The table lists defect formation energy and outward shift of the neighbours for 19 point defects in crystals that contain tantalum. We compute every value with SevenNet-0, running SevenNet 0.13.0.

<table>
<tr><th>crystal</th><th>crystal structure</th><th>defect</th><th>defect formation energy (eV)</th><th>mean outward shift of neighbours (Å)</th></tr>
<tr><td>Ta2WMoN4</td><td>P-6m2</td><td>Ta-on-W antisite, cell of 32 atoms</td><td>−1.5</td><td>0.006</td></tr>
<tr><td>Ta3V</td><td>P2/m</td><td>V-on-Ta antisite (14-fold site), −0.8% biaxial strain in the (001) plane, cell of 32 atoms</td><td>−0.4</td><td>−0.042</td></tr>
<tr><td>ZrTaC2</td><td>R-3m</td><td>Zr-on-Ta antisite, cell of 28 atoms</td><td>−0.3</td><td>0.044</td></tr>
<tr><td>Ta3Nb</td><td>Fm-3m</td><td>Nb-on-Ta antisite (next to 4 Nb and 4 Ta), cell of 32 atoms</td><td>0.0</td><td>−0.002</td></tr>
<tr><td>Ta2NbN3</td><td>P-6m2</td><td>Nb-on-Ta antisite, cell of 24 atoms</td><td>0.0</td><td>0.023</td></tr>
<tr><td>Ta2Nb3N5</td><td>P-6m2</td><td>Nb-on-Ta antisite, cell of 40 atoms</td><td>0.0</td><td>0.023</td></tr>
<tr><td>Ta5NbN6</td><td>Pm</td><td>Nb-on-Ta antisite (site 3 of 5), cell of 24 atoms</td><td>0.1</td><td>0.026</td></tr>
<tr><td>TaNbC2</td><td>R-3m</td><td>C vacancy, cell of 27 atoms</td><td>0.5</td><td>0.078</td></tr>
<tr><td>TaMoN2</td><td>P-3m1</td><td>Ta vacancy, cell of 35 atoms</td><td>0.9</td><td>0.037</td></tr>
<tr><td>MgTaNbO6</td><td>P-42_1m</td><td>Nb-on-Ta antisite, cell of 36 atoms</td><td>1.2</td><td>0.013</td></tr>
<tr><td>Ta2O5</td><td>Cmmm</td><td>O vacancy (site 2 of 3), −1% biaxial strain in the (001) plane, cell of 27 atoms</td><td>1.8</td><td>−0.027</td></tr>
<tr><td>TaSiC2</td><td>P6_3mc</td><td>C vacancy (next to 1 Si and 3 Ta), cell of 31 atoms</td><td>1.9</td><td>−0.135</td></tr>
<tr><td>TaTeS</td><td>F-43m</td><td>Ta vacancy, cell of 23 atoms</td><td>2.0</td><td>0.003</td></tr>
<tr><td>TaNbP4</td><td>Cm</td><td>P-on-Ta antisite, cell of 36 atoms</td><td>2.7</td><td>0.066</td></tr>
<tr><td>TaNbC</td><td>P2/m</td><td>Nb vacancy, cell of 23 atoms</td><td>3.9</td><td>0.049</td></tr>
<tr><td>Li2TaNbO6</td><td>R3</td><td>Li vacancy (site 1 of 2), cell of 39 atoms</td><td>4.3</td><td>0.103</td></tr>
<tr><td>Y2TaNbO8</td><td>C2</td><td>Nb-on-Y antisite (site 1 of 2), cell of 24 atoms</td><td>5.4</td><td>−0.057</td></tr>
<tr><td>TaNbO3</td><td>Cm</td><td>O vacancy (next to 1 Nb and 2 Ta), cell of 29 atoms</td><td>5.8</td><td>−0.015</td></tr>
<tr><td>TaAsO5</td><td>Pnma</td><td>As-on-Ta antisite, cell of 28 atoms</td><td>8.2</td><td>−0.095</td></tr>
</table>

The As-on-Ta antisite in TaAsO5 has the highest defect formation energy in the table, 8.2 eV, and the Ta-on-W antisite in Ta2WMoN4 has the lowest, −1.5 eV. Knowing the defect formation energy of a crystal here tells us little about its outward shift of the neighbours.

Each defect is neutral, and we count its energy with atoms going to or coming from the pure elements.